**Calculated values for crystals that contain aluminium, basal-plane lattice thermal conductivity at 300 K and entropy at 298 K**

For 7 crystals that contain aluminium we calculated the basal-plane lattice thermal conductivity at 300 K and entropy at 298 K with PET-OMAD-S, using UPET 0.3.1. The results are collected in the table below.

\begin{tabular}{lrrr}
\hline
crystal & structure & basal-plane lattice thermal conductivity at 300 K (W/(m K)) & entropy at 298 K (J/(K·mol of atoms)) \\
\hline
AlP & wurtzite & 75.4 & 22 \\
GaAlP2 & R3m & 47.4 & 25 \\
AlIn3P4 & P3m1 & 33.1 & 30 \\
GaAlAs2 & P3m1 & 32.4 & 31 \\
Al2InSbP2 & I-4m2 & 26.5 & 29 \\
AlIn2As3 & I-4m2 & 13.9 & 36 \\
Sc2AlInN4 & R-3m & 10.3 & 17 \\
\hline
\end{tabular}

Of the crystals listed, AlIn2As3 has the highest entropy at 298 K (36 J/(K·mol of atoms)) and Sc2AlInN4 has the lowest entropy at 298 K (17 J/(K·mol of atoms)). The entropy at 298 K and the basal-plane lattice thermal conductivity at 300 K of these crystals do not follow each other in any clear way.